For 6 point defects in crystals that contain sodium, the defect formation energy and maximum shift of a host atom were calculated with PET-OMat-S, using UPET 0.3.1. The results are given in the following table.

\begin{tabular}{lrrrr}
\hline
crystal & crystal structure & defect & defect formation energy (eV) & max. shift of a host atom (Å) \\
\hline
NaLiNb2O6 & R3 & Li-on-Na antisite, cell of 40 atoms & -0.246 & 0.14 \\
NaS & P6\_3/mmc & S-on-Na antisite (site 2 of 2), cell of 32 atoms & 4.433 & 0.41 \\
Na2TaZnO4 & P-6m2 & Na-on-Zn antisite, cell of 32 atoms & -1.574 & 0.17 \\
NaFeAs & P4/nmm & Fe vacancy, cell of 23 atoms & 0.296 & 0.19 \\
NaCrS2 & R-3m & Cr vacancy, cell of 27 atoms & 3.784 & 0.20 \\
Na2Li4HgPb & P4/mmm & Na-on-Pb antisite, cell of 32 atoms & 1.387 & 0.21 \\
\hline
\end{tabular}

Among these crystals, the Na-on-Zn antisite in Na2TaZnO4 had the lowest defect formation energy (-1.574 eV) and the S-on-Na antisite in NaS the highest (4.433 eV). On the whole, the defect formation energy increased with the maximum shift of a host atom, so that crystals with a larger maximum shift of a host atom mostly had a higher defect formation energy. An exception to this tendency was the Na-on-Zn antisite in Na2TaZnO4: its maximum shift of a host atom was larger than that of the Li-on-Na antisite in NaLiNb2O6 (0.17 Å against 0.14 Å), yet its defect formation energy was lower (-1.574 eV against -0.246 eV). All defects were neutral. Their energies were given relative to the pure elements, with which atoms were exchanged.